Table: gap between filled and empty levels and outward shift of the neighbours for point defects in crystals that contain indium

Here I collect 6 point defects in crystals that contain indium together with their gap between filled and empty levels and outward shift of the neighbours. All values come from my own PBE calculations in Quantum ESPRESSO.

```json
[
  {"crystal": "In3As2P", "crystal structure": "P3m1", "defect": "P-on-As antisite (site 1 of 2), cell of 24 atoms", "gap between filled and empty levels (eV)": 0.00, "mean outward shift of neighbours (Å)": -0.1},
  {"crystal": "GaInAsP", "crystal structure": "R3m", "defect": "As-on-In antisite, cell of 28 atoms", "gap between filled and empty levels (eV)": 0.05, "mean outward shift of neighbours (Å)": 0.0},
  {"crystal": "Sc2InN3", "crystal structure": "P-3m1", "defect": "In vacancy, cell of 23 atoms", "gap between filled and empty levels (eV)": 0.00, "mean outward shift of neighbours (Å)": 0.1},
  {"crystal": "YSc2In2N5", "crystal structure": "R3m", "defect": "N vacancy (next to 6 Sc), cell of 29 atoms", "gap between filled and empty levels (eV)": 0.00, "mean outward shift of neighbours (Å)": 0.1},
  {"crystal": "InAlN2", "crystal structure": "Pmc2_1", "defect": "In vacancy, cell of 31 atoms", "gap between filled and empty levels (eV)": 0.15, "mean outward shift of neighbours (Å)": 0.2},
  {"crystal": "Sc2Al3In3N8", "crystal structure": "Cm", "defect": "In-on-Al antisite (site 3 of 3), cell of 32 atoms", "gap between filled and empty levels (eV)": 1.53, "mean outward shift of neighbours (Å)": 0.2}
]
```

Broadly, I see gap between filled and empty levels and outward shift of the neighbours rising and falling together here, in the sense that a larger gap between filled and empty levels tends to come with a larger outward shift of the neighbours. I would point to the As-on-In antisite in GaInAsP and the In vacancy in Sc2InN3 as a case that goes against this. Although the As-on-In antisite in GaInAsP has the larger gap between filled and empty levels (0.05 eV, compared with 0.00 eV), its outward shift of the neighbours (0.0 Å) is smaller than that of the In vacancy in Sc2InN3 (0.1 Å).